# Table of effective hole mass and band gap for crystals of four elements

Calculations with RPBE in SIESTA supplied the effective hole mass and band gap of the 11 crystals of four elements shown in the table. The crystal structures were relaxed beforehand with LDA. The mean atomic mass is given by the composition alone and requires no calculation of the crystal.

```
crystal       structure  mean atomic mass (u)  hole mass (mₑ)  band gap (eV)
Al2Ga2InAs5        Imm2                    68            0.18          1.181
YSc2AlN4          I-4m2                    33            0.33          0.390
Sc3AlInN5          I4mm                    35            0.35          0.338
YScAl2N4          I-4m2                    30            0.44          1.006
NaAg2PS4          I-42m                    50            0.65          2.073
NaAg2AsS4         I-42m                    55            0.69          1.141
NaNbAg2S4         I-42m                    57            0.77          0.819
Rb4CaCd3Cl12      Im-3m                    57            0.79          3.190
BaCaTi2O6            Pm                    37            1.21          2.122
SnPbBi2O6            R3                    84            1.30          2.171
ScGaIn2O6            R3                    44            2.03          2.790
```

On the whole, the band gap increases with the effective hole mass, though the trend admits exceptions. One departure from the trend concerns NaNbAg2S4 and Al2Ga2InAs5. The effective hole mass is 0.77 mₑ for NaNbAg2S4 and 0.18 mₑ for Al2Ga2InAs5, while the band gap is 0.819 eV and 1.181 eV respectively, so the band gap of NaNbAg2S4 is smaller. Of the entries, 3 contain oxygen. Their effective hole mass averages 1.51 mₑ, against 0.53 mₑ for the others. The effective hole mass ranges from 0.18 mₑ for Al2Ga2InAs5 to 2.03 mₑ for ScGaIn2O6.